This table holds 11 crystals that contain gallium. Each row gives the mean nearest-neighbour distance and band gap, calculated with r2SCAN+rVV10 in the unnamed plane-wave code.

```
crystal               mean nearest-neighbour distance (Å)  band gap (eV)
AlGa2BN4 (Cm)                                        1.74           3.34
GaIn3O6 (R3)                                         2.04           2.07
GaBP2 (P-3m1)                                        2.19           0.00
Y2ScGaN4 (R3m)                                       2.29           0.93
Ga2SeS (P-6m2)                                       2.39           1.65
GaAlAs2 (P-4m2)                                      2.45           1.47
AlGa4Co5 (P4/mmm)                                    2.45           0.00
Ga3SbAsP (Imm2)                                      2.45           0.71
GaIn5As2P4 (P1)                                      2.49           0.82
AlGa6InSb6As2 (Imm2)                                 2.58           0.00
GaInSb2 (P3m1)                                       2.70           0.00
```

The table shows a trend. The band gap is usually smaller in crystals whose mean nearest-neighbour distance is larger. An exception is GaAlAs2 against GaBP2: GaAlAs2 has the larger mean nearest-neighbour distance of the two (2.45 Å against 2.19 Å), yet its band gap of 1.47 eV is larger than that of GaBP2 (0.00 eV). We see the same break with GaIn5As2P4 and AlGa4Co5. For GaIn5As2P4, the mean nearest-neighbour distance is 2.49 Å and the band gap is 0.82 eV. For AlGa4Co5, the mean nearest-neighbour distance is 2.45 Å and the band gap is 0.00 eV. So GaIn5As2P4 has the larger mean nearest-neighbour distance, yet its band gap is larger. The 3 crystals that contain antimony have a mean band gap of 0.24 eV. The others have a mean of 1.28 eV.